## Table of band gaps for crystals that contain oxygen

The band gaps shown here for 9 crystals that contain oxygen come from mBJ calculations run in VASP. Before these calculations, all structures had been relaxed with PBE. The mean atomic mass column comes straight from the chemical formula, not from the calculations.

| crystal | structure | mean atomic mass (u) | band gap (eV) |
|---|---|---|---|
| SnSO | P2_13 | 55.59 | 0.6 |
| ScGaCu2O4 | P-3m1 | 38.22 | 1.2 |
| HfTi2RuO8 | P422 | 41.94 | 1.5 |
| SrTiSnPbO6 | P4_2/mmc | 55.74 | 3.3 |
| TiCd2GeO6 | R3 | 44.13 | 3.9 |
| Li2NbAsO6 | R3 | 27.77 | 4.0 |
| BaSrHf2O6 | Imm2 | 67.79 | 5.3 |
| SiGeO4 | C2 | 27.45 | 6.4 |
| LuAlO3 | R3c | 49.99 | 7.3 |

Among these, LuAlO3 has the largest band gap (7.3 eV) and SnSO has the smallest band gap (0.6 eV). In this table, the band gap and the mean atomic mass don't seem to be related in any clear way.